Using VASP and PBEsol, we obtained the mean nearest-neighbour distance, work function and surface energy of 6 films with (11-20) faces that contain nitrogen, listed in the table that follows.

| crystal | crystal structure | film | mean nearest-neighbour distance (Å) | work function (eV) | surface energy (J/m²) |
|---|---|---|---|---|---|
| Zr2Hf2C3N(11-20) | R-3m | 8.2 Å | 2.2039 | 3.5 | 3.52 |
| TiMoN2(11-20) | P-6m2 | 5.7 Å | 2.0324 | 4.0 | 2.96 |
| AlGaInN3(11-20) | P3m1 | 9.1 Å | 1.9339 | 4.8 | 1.68 |
| WN2(11-20) | P6_3/mmc | 7.3 Å | 1.5783 | 4.0 | 3.68 |
| TiNbCN(11-20) | R3m | 7.7 Å | 2.0608 | 3.6 | 3.20 |
| ZrHfN2(11-20) | P-6m2 | 7.9 Å | 2.1547 | 3.9 | 2.84 |

At the top end of the work function values sits AlGaInN3(11-20) with 4.8 eV. At the bottom end is Zr2Hf2C3N(11-20) with 3.5 eV. Broadly, where the mean nearest-neighbour distance is larger, the work function is smaller. One exception is given by AlGaInN3(11-20) and WN2(11-20): the mean nearest-neighbour distance is larger for AlGaInN3(11-20) (1.9339 Å) than for WN2(11-20) (1.5783 Å), while the work function is larger for AlGaInN3(11-20) (4.8 eV) than for WN2(11-20) (4.0 eV).